**Table of maximum zone-centre phonon frequency without LO shift and isotopically pure lattice thermal conductivity at 300 K for crystals of space group I-42d**

The 8 crystals of space group I-42d in this table are compared by maximum zone-centre phonon frequency without LO shift and isotopically pure lattice thermal conductivity at 300 K. The calculations used r2SCAN and were run in the unnamed plane-wave code.

| crystal | max. phonon at Γ, no LO shift (cm⁻¹) | lattice thermal conductivity at 300 K, single isotopes (W/(m K)) |
|---|---|---|
| CdSiP2 | 477.28 | 14 |
| GaAlAs2 | 365.40 | 40 |
| MgCdO2 | 549.97 | 14 |
| MgCdSe2 | 290.95 | 6 |
| MgCdTe2 | 257.16 | 5 |
| CdZnS2 | 315.68 | 11 |
| MgCdS2 | 349.62 | 9 |
| GaAlP2 | 445.16 | 46 |

Crystals with a higher isotopically pure lattice thermal conductivity at 300 K tend to have a higher maximum zone-centre phonon frequency without LO shift. Compare GaAlP2 (isotopically pure lattice thermal conductivity at 300 K 46 W/(m K), maximum zone-centre phonon frequency without LO shift 445.16 cm⁻¹) with MgCdO2 (isotopically pure lattice thermal conductivity at 300 K 14 W/(m K), maximum zone-centre phonon frequency without LO shift 549.97 cm⁻¹). The isotopically pure lattice thermal conductivity at 300 K is higher for GaAlP2, but the maximum zone-centre phonon frequency without LO shift is lower, contrary to the tendency. The maximum zone-centre phonon frequency without LO shift ranges from 257.16 cm⁻¹ for MgCdTe2 to 549.97 cm⁻¹ for MgCdO2.